**Point defects in crystals that contain magnesium and their calculated maximum atomic spin moment and maximum gap near the Fermi level**

What follows is a table of 7 point defects in crystals that contain magnesium together with their maximum atomic spin moment and maximum gap near the Fermi level, each value calculated with B3LYP in VASP 6.6.1. The structures used here were relaxed beforehand with PBE, a separate method from the one used for the properties.

```
crystal   crystal structure                                      defect  max. spin moment of an atom (μB)  max. gap near the Fermi level (eV)
Mg3Sb2                P-3m1                Sb vacancy, cell of 29 atoms                               0.0                                0.69
MgHgS2                  R3m                  As-doped, cell of 28 atoms                               0.2                                0.96
MgCd2O3               P-3m1                Cd vacancy, cell of 23 atoms                               0.3                                1.38
MgRh2O4              spinel                  Au-doped, cell of 56 atoms                               0.2                                1.59
MgZn2O3              Cmc2_1  Zn vacancy (site 1 of 2), cell of 23 atoms                               0.5                                1.94
SrMg2N2               P-3m1           Sr interstitial, cell of 31 atoms                               0.0                                2.48
MgZnW2O8                 P2                  Ta-doped, cell of 24 atoms                               0.1                                3.68
```

Within this set of crystals, the maximum gap near the Fermi level does not depend on the maximum atomic spin moment in any evident manner. The 4 crystals that contain oxygen have a mean maximum atomic spin moment of 0.3 μB, while the remaining crystals average 0.1 μB.